Overview of bulk modulus, maximum zone-centre phonon frequency without LO shift, minimum optical phonon frequency and lattice parameter c in crystals of space group Ima2 that contain silicon

Below are the bulk modulus, maximum zone-centre phonon frequency without LO shift, minimum optical phonon frequency and lattice parameter c of 6 crystals of space group Ima2 that contain silicon. All values were calculated with MACE-MPA-0 using MACE.

| crystal | bulk modulus (GPa) | max. phonon at Γ, no LO shift (cm⁻¹) | min. optical phonon at Γ (cm⁻¹) | c (Å) |
|---|---|---|---|---|
| ZrTaSi | 161 | 290.04 | 69.39 | 6.35 |
| HfTaSi | 189 | 303.90 | 75.96 | 6.32 |
| TaNbSi | 244 | 354.70 | 88.88 | 6.16 |
| FeSiPb | 89 | 195.99 | 60.81 | 6.13 |
| TiTaSi | 177 | 342.70 | 87.06 | 6.13 |
| ZrWSi | 190 | 266.62 | 75.82 | 6.11 |

Bulk modulus and minimum optical phonon frequency tend to rise together here: a higher minimum optical phonon frequency mostly comes with a higher bulk modulus. Compared with ZrWSi, TiTaSi has the higher minimum optical phonon frequency (87.06 cm⁻¹ against 75.82 cm⁻¹), yet its bulk modulus, at 177 GPa against 190 GPa, is lower. Bulk modulus follows no single direction along TiTaSi 177 GPa, ZrTaSi 161 GPa, HfTaSi 189 GPa, where one element moves down its group.